Results for films that contain zirconium: mean nearest-neighbour distance and density of states near the Fermi level

Using VASP 6.6.1 with PBEsol, I calculated the mean nearest-neighbour distance and density of states near the Fermi level of 10 films that contain zirconium, as listed below.

| crystal | crystal structure | film | mean nearest-neighbour distance (Å) | DOS within 0.2 eV of the Fermi level (states/eV per atom) |
|---|---|---|---|---|
| MgZr6Sn(111) | – | 10 Å, Sn at the surface | 3.04 | 1.36 |
| Zr3Nb2(0001) | – | 13 Å, Nb at the surface | 2.97 | 1.74 |
| Sc3Zr3Al2(111) | – | 10 Å, Zr at the surface | 2.96 | 1.33 |
| ZrAg(001) | P4/nmm | 6.5 Å | 2.86 | 2.08 |
| ZrTe(010) | Pnma | 9.3 Å | 2.81 | 0.69 |
| ZrHfSi2(100) | – | 11 Å, Zr at the surface | 2.61 | 0.50 |
| Zr2Ni(101) | I4/mcm | 6.0 Å | 2.59 | 1.21 |
| Zr2Fe(101) | I4/mcm | 8.3 Å | 2.51 | 1.26 |
| ZrC(001) | rock salt | 4.7 Å | 2.20 | 0.11 |
| Zr5Ti2Be3B5(11-20) | – | 8 Å, Ti at the surface | 2.11 | 0.72 |

Of all the crystals in the table, MgZr6Sn(111) came out with the largest mean nearest-neighbour distance, 3.04 Å, while Zr5Ti2Be3B5(11-20) came out with the smallest mean nearest-neighbour distance, 2.11 Å. Crystals with a higher density of states near the Fermi level mostly had a larger mean nearest-neighbour distance as well. One exception was Zr2Fe(101): its density of states near the Fermi level was higher than that of ZrTe(010) (1.26 states/eV per atom against 0.69 states/eV per atom), yet its mean nearest-neighbour distance was smaller (2.51 Å against 2.81 Å).